For 12 crystals of space group C2/m I computed the mean nearest-neighbour distance and density with PET-MAD-S 1.6 in UPET. The table gives the results. The mean atomic mass is taken from the formula and is not an output of the calculations.

| crystal | mean nearest-neighbour distance (Å) | density (g/cm³) | mean atomic mass (u) |
|---|---|---|---|
| HfSiO4 | 1.74 | 6.241 | 45.1 |
| NaSn2As2 | 2.76 | 5.317 | 82.1 |
| GeBiSbTe4 | 3.00 | 7.053 | 130.5 |
| Hf3NbN4 | 2.23 | 12.383 | 85.6 |
| GaIn3N4 | 2.19 | 8.252 | 58.8 |
| Al2O3 | 1.79 | 3.617 | 20.4 |
| BaZrSb6 | 2.95 | 6.240 | 119.9 |
| LiNbSe3 | 2.60 | 4.927 | 67.4 |
| YAl5N6 | 2.03 | 4.563 | 25.7 |
| W3MoSi8 | 2.59 | 9.065 | 72.7 |
| CuAu | 2.66 | 14.608 | 130.3 |
| CoNiSi4 | 2.29 | 5.032 | 38.3 |

The largest mean nearest-neighbour distance I found is that of GeBiSbTe4 (3.00 Å). The smallest mean nearest-neighbour distance is that of HfSiO4 (1.74 Å). Most crystals with a higher mean atomic mass also have a larger mean nearest-neighbour distance. Hf3NbN4 and LiNbSe3 go against this. Hf3NbN4 has the higher mean atomic mass of the two (85.6 u against 67.4 u), but its mean nearest-neighbour distance of 2.23 Å is smaller than the 2.60 Å of LiNbSe3.